**Crystals that contain cobalt: Debye temperature and Poisson's ratio**

I calculated the Debye temperature and Poisson's ratio of 14 crystals that contain cobalt with PBEsol in the unnamed code, and the results are in the table below.

| crystal | structure | elastic Debye temperature (K) | Poisson's ratio |
|---|---|---|---|
| Al3CoCu | P3m1 | 582.0 | 0.231 |
| ZrCoGe2 | P4/nmm | 438.7 | 0.244 |
| Ti3Al3CoIr2Ru3 | Imm2 | 513.7 | 0.258 |
| CaCoNiSi2 | I-4m2 | 492.9 | 0.271 |
| GaCo3Ge2 | P6/mmm | 473.5 | 0.273 |
| TaCo6W | P-6m2 | 496.9 | 0.284 |
| ZrTiCo2Bi2 | P-4m2 | 312.8 | 0.299 |
| Al4CoIr2 | R-3m | 394.4 | 0.319 |
| VCo2Si2 | I4/mmm | 528.1 | 0.324 |
| CoW | Pmma | 376.0 | 0.341 |
| Ti6Co2NiW3 | Cmmm | 355.6 | 0.348 |
| Ta8Co | I4/mmm | 271.8 | 0.349 |
| HfAlCoRh | P4mm | 335.2 | 0.351 |
| Nb2CoNi2Si4 | P3m1 | 421.1 | 0.355 |

Nb2CoNi2Si4 has the highest Poisson's ratio in the table, 0.355, and Al3CoCu the lowest, 0.231. On the whole, the Debye temperature tends to be lower where the Poisson's ratio is higher. This does not hold for VCo2Si2 and ZrCoGe2. Although VCo2Si2 has a higher Poisson's ratio, 0.324 against 0.244, its Debye temperature of 528.1 K is higher than the 438.7 K of ZrCoGe2. The same happens with Nb2CoNi2Si4 and ZrTiCo2Bi2. Although Nb2CoNi2Si4 has a higher Poisson's ratio than ZrTiCo2Bi2 (0.355 versus 0.299), it has a Debye temperature of 421.1 K, which is higher than the 312.8 K found for ZrTiCo2Bi2.